The table holds calculated net spin moment per atom and density of states near the Fermi level for 10 crystals of three elements. The method was LDA, and the program was GPAW. The crystal structures were relaxed beforehand with PBEsol. The mean atomic mass is not a calculated result. It follows from the formula.

```
crystal     structure  mean atomic mass (u)  net moment per atom (μB)  DOS within 0.2 eV of the Fermi level (states/eV per atom)
Cu2PtRh         I-4m2                 106.3                      0.00                                                        1.3
CoMoSi   half-Heusler                  61.0                      0.00                                                        1.5
CoWGe           P-62m                 105.1                      0.00                                                        1.3
Mn4HgPb         P-6m2                 104.6                      0.06                                                        1.0
Rb3CeF6         Fm-3m                  51.1                      0.09                                                        1.1
ScVZn2         P4/mmm                  56.7                      0.25                                                        1.1
VPd4Ge          P-6m2                  91.5                      0.25                                                        1.0
MnAlGe         P4/nmm                  51.5                      0.56                                                        0.6
MnFeNi6         Fm-3m                  57.9                      1.17                                                        0.9
Fe2NiPt          P3m1                  91.4                      1.55                                                        1.1
```

There is a trend. A larger net spin moment per atom tends to go with a lower density of states near the Fermi level. Not every pair follows the trend. Take ScVZn2 and Mn4HgPb, with a net spin moment per atom of 0.25 μB and 0.06 μB. The density of states near the Fermi level values are 1.1 states/eV per atom and 1.0 states/eV per atom. So the density of states near the Fermi level of ScVZn2 is higher, against the trend. Likewise, Fe2NiPt does not follow the trend when set beside VPd4Ge. It has a larger net spin moment per atom (1.55 μB against 0.25 μB). Yet its density of states near the Fermi level is higher (1.1 states/eV per atom against 1.0 states/eV per atom).